**Comparison of volume per atom, elastic constant C13, elastic constant C33 and density across crystals that contain tellurium**

For 8 crystals that contain tellurium, we calculated the volume per atom, elastic constant C13, elastic constant C33 and density with PET-OMat-S in UPET, and the results are collected below.

| crystal | volume per atom (Å³) | C13 (GPa) | C33 (GPa) | density (g/cm³) |
|---|---|---|---|---|
| Fe5NiTe6 (P-3m1) | 18.266 | 12.8 | 90 | 8.4 |
| MnCuTeSe (R3m) | 20.016 | 46.0 | 96 | 6.7 |
| Fe2Te3 (P-31c) | 20.572 | 46.7 | 93 | 8.0 |
| Bi2TeO2 (I4/mmm) | 20.768 | 19.9 | 99 | 9.2 |
| Zn2AlAgTe4 (I-42m) | 30.503 | 34.1 | 56 | 5.3 |
| Cd3HgTe2Se2 (P3m1) | 33.185 | 25.4 | 64 | 5.9 |
| MgZn2Hg2Te5 (I-4m2) | 33.393 | 30.1 | 49 | 5.9 |
| Pb3Te2Se (P-6m2) | 33.900 | 31.9 | 67 | 7.8 |

The density and the elastic constant C33 go roughly together in this table, in that a higher density usually comes with a higher elastic constant C33. Comparing Fe5NiTe6 and MnCuTeSe shows an exception. The density is higher for Fe5NiTe6 (8.4 g/cm³) than for MnCuTeSe (6.7 g/cm³). The elastic constant C33, however, is lower for Fe5NiTe6 (90 GPa) than for MnCuTeSe (96 GPa).